## Table of mean nearest-neighbour distance and formation energy: crystals of space group P4/mmm

We calculated the mean nearest-neighbour distance and formation energy of 10 crystals of space group P4/mmm with PET-OMat-S, using UPET. The results are collected in the table.

```
crystal,mean nearest-neighbour distance (Å),formation energy (eV/atom)
K2FeCuH6,1.8803,0.017
La2GaIn,3.3207,-0.538
FeAuPd6,2.7348,-0.104
TiTaCu2,2.6431,0.055
CsRbSn2Br6,3.1814,-1.341
Al3Ga2Ni5,2.5055,-0.535
Li2InSb,2.9808,-0.331
TaAl2Co,2.7198,-0.255
AlFe2Co3,2.4535,-0.235
KLaZr2Se6,2.8186,-1.350
```

No crystal in the table exceeds the formation energy of TiTaCu2, which is 0.055 eV/atom, and none falls below that of KLaZr2Se6, which is −1.350 eV/atom. There is a tendency for the mean nearest-neighbour distance to be smaller when the formation energy is higher.

One exception is FeAuPd6. Its formation energy is higher than that of Al3Ga2Ni5 (−0.104 eV/atom against −0.535 eV/atom), and still its mean nearest-neighbour distance, at 2.7348 Å, is larger than that of Al3Ga2Ni5, at 2.5055 Å. The mean formation energy is −0.107 eV/atom for the 3 crystals that contain iron and −0.614 eV/atom for all others. Two crystals of nearly equal formation energy, La2GaIn at −0.538 eV/atom and Al3Ga2Ni5 at −0.535 eV/atom, have a clearly different mean nearest-neighbour distance, namely 3.3207 Å and 2.5055 Å.